Band gap on the k-point mesh and formation energy of crystals of space group Cm

This report covers 15 crystals of space group Cm. Their band gap on the k-point mesh and formation energy were obtained from PBE+U calculations carried out with VASP. Zero stands for any gap under 0.1 eV.

```
crystal,gap on the k-point mesh (eV),formation energy (eV/atom)
Fe2Co3RuO8,0.0,-1.44
CsFe2P6O18,0.0,-2.54
Na8Mn2Cu3O10,0.2,-1.56
Ca9EuZn5As10,0.6,-0.98
CdCo7O8,0.7,-1.29
CrAgMo3O8,0.9,-1.78
ZnFe5O8,1.1,-1.70
Nb2FeCoO8,1.1,-2.34
Mg8FeCoO10,1.5,-2.67
Fe11AgO17,2.1,-1.58
Na3CrF7,2.3,-2.86
Ba3SrMn4F16,3.5,-3.58
KHf2FeF11,4.6,-3.75
Ba3SrNi4F16,5.0,-3.28
RbMnB3F12,5.9,-3.20
```

In the formation energy column the two ends are Ca9EuZn5As10 and KHf2FeF11: Ca9EuZn5As10 has the highest formation energy with -0.98 eV/atom, and KHf2FeF11 the lowest formation energy with -3.75 eV/atom. A smaller band gap on the k-point mesh is usually found in the crystals with a higher formation energy, although not in every case.

The tendency does not hold for Fe11AgO17 and CsFe2P6O18. The formation energy of Fe11AgO17 is higher, -1.58 eV/atom compared with -2.54 eV/atom, but its band gap on the k-point mesh, 2.1 eV, is larger than that of CsFe2P6O18, 0.0 eV. Averaged over the 5 crystals that contain fluorine, the formation energy is -3.33 eV/atom. For the remaining crystals the average is -1.79 eV/atom.